## Elastic constant C33 and effective hole mass for a set of crystals of space group R3m

Calculated elastic constant C33 and effective hole mass are given for 9 crystals of space group R3m. The calculations used PBE and were run in the unnamed plane-wave code.

```
crystal       C33 (GPa)  hole mass (mₑ)
ZnPb3Se3S         60.04            0.59
ZnPbSeS           75.58            1.22
Mg2Zn3Te3Se2      79.83            0.28
Zn4Cd3HgSe8       90.69            0.12
GaIn4P5          123.47            0.11
Al4GaAs4P        139.66            0.21
Al2Ga3AsP4       156.40            0.23
MgAlInO4         252.37            2.71
Zn2AlGaIn2O8     252.90            1.49
```

The elastic constant C33 and the effective hole mass show no consistent trend with respect to each other here. The 3 crystals that contain indium have a mean effective hole mass of 1.44 mₑ. For the others the mean is 0.44 mₑ. The elastic constant C33 of MgAlInO4 (252.37 GPa) is close to that of Zn2AlGaIn2O8 (252.90 GPa), while their effective hole masses differ markedly: 2.71 mₑ against 1.49 mₑ. At the upper end of the effective hole mass range is MgAlInO4 with 2.71 mₑ. At the lower end is GaIn4P5 with 0.11 mₑ.